# Crystals of two elements: elastic constant C44 and bulk modulus

Each of the 10 crystals of two elements in the table was calculated with vdW-DF using SIESTA, and the columns give their elastic constant C44 and bulk modulus.

| crystal | C44 (GPa) | bulk modulus (GPa) |
|---|---|---|
| Co3Mo (Cu3Au type) | 159 | 242 |
| TaCo3 (Cu3Au type) | 155 | 236 |
| Si3N4 (P6_3/m) | 104 | 221 |
| OsS2 (Pa-3) | 101 | 165 |
| ZnO (zinc blende) | 76 | 139 |
| ZnCu (CsCl type) | 65 | 84 |
| Mg2Si (antifluorite) | 45 | 53 |
| LiAg (CsCl type) | 34 | 46 |
| LiMg (CsCl type) | 32 | 25 |
| LiMg (P4/mmm) | 32 | 23 |

If we separate the 3 crystals that contain lithium from the others, their mean elastic constant C44 is 33 GPa against 101 GPa. There is a general tendency in the table for the elastic constant C44 to be higher when the bulk modulus is higher.